Computed maximum gap near the Fermi level and defect formation energy of point defects in crystals that contain germanium

We look at 19 point defects in crystals that contain germanium in this table. The maximum gap near the Fermi level and defect formation energy were calculated with PBE, using VASP.

| crystal | crystal structure | defect | max. gap near the Fermi level (eV) | defect formation energy (eV) |
|---|---|---|---|---|
| Ge3N4 | P31c | N interstitial, cell of 29 atoms | 0.767 | 4.15 |
| SiGeO4 | C222_1 | Si vacancy, cell of 23 atoms | 2.201 | 14.56 |
| Si3Ge3N8 | R3 | Ge-on-Si antisite, cell of 28 atoms | 2.736 | 2.30 |
| Ge | P4_32_12 | F interstitial, cell of 25 atoms | 0.323 | −1.99 |
| MgZnSiGeO6 | R3 | Ge-on-Mg antisite, cell of 40 atoms | 1.836 | 5.25 |
| ZnIn2GeO6 | R-3 | In-on-Ge antisite, cell of 40 atoms | 1.068 | 2.59 |
| In2SiGeO7 | Cm | Cu interstitial, cell of 34 atoms | 0.454 | 2.81 |
| Si3GeO8 | Immm | O vacancy (site 2 of 3), cell of 35 atoms | 2.399 | 6.33 |
| Si11Ge | C2 | Li interstitial, cell of 37 atoms | 0.591 | 0.28 |
| Si4GeSn | Imm2 | Sn-on-Ge antisite, cell of 30 atoms | 0.331 | 0.34 |
| GeSiC2 | R3m | Si-on-C antisite (site 2 of 2), cell of 28 atoms | 0.394 | 1.17 |
| Al2Ga2GeO8 | Cm | Al vacancy (6-fold site), cell of 25 atoms | 2.489 | 12.21 |
| Zr3Ge3N8 | C2 | Cu interstitial, cell of 29 atoms | 1.157 | 2.47 |
| GaGeTe | – | Te-on-Ge antisite, sheet, cell of 24 atoms | 0.462 | 1.34 |
| SiGeS4 | I-4 | Si interstitial, cell of 31 atoms | 1.149 | 1.94 |
| Zr2SiGeO8 | Cmm2 | O vacancy (site 4 of 4), cell of 23 atoms | 2.525 | 4.33 |
| Hf4Si2GeSnO16 | P-4m2 | O vacancy (site 3 of 4), cell of 23 atoms | 2.165 | 3.34 |
| GeO2 | P4_12_12 | O interstitial, cell of 25 atoms | 2.165 | 4.12 |
| Si5Ge2 | R3m | Ge-on-Si antisite (site 2 of 10), cell of 42 atoms | 0.552 | 0.05 |

The defect formation energy spans a range from −1.99 eV for the F interstitial in Ge to 14.56 eV for the Si vacancy in SiGeO4. Crystals with a larger maximum gap near the Fermi level tend to have a higher defect formation energy as well. The tendency does not always hold. For the Ge-on-Si antisite in Si3Ge3N8 the maximum gap near the Fermi level is 2.736 eV, for the Ge-on-Mg antisite in MgZnSiGeO6 it is 1.836 eV. The defect formation energy of the Ge-on-Si antisite in Si3Ge3N8 is 2.30 eV, which is lower than the 5.25 eV of the Ge-on-Mg antisite in MgZnSiGeO6. The mean defect formation energy is 6.17 eV for the 9 crystals that contain oxygen. It is 1.21 eV for all the others.

The defects are neutral. Their energies are for atoms exchanged with the pure elements.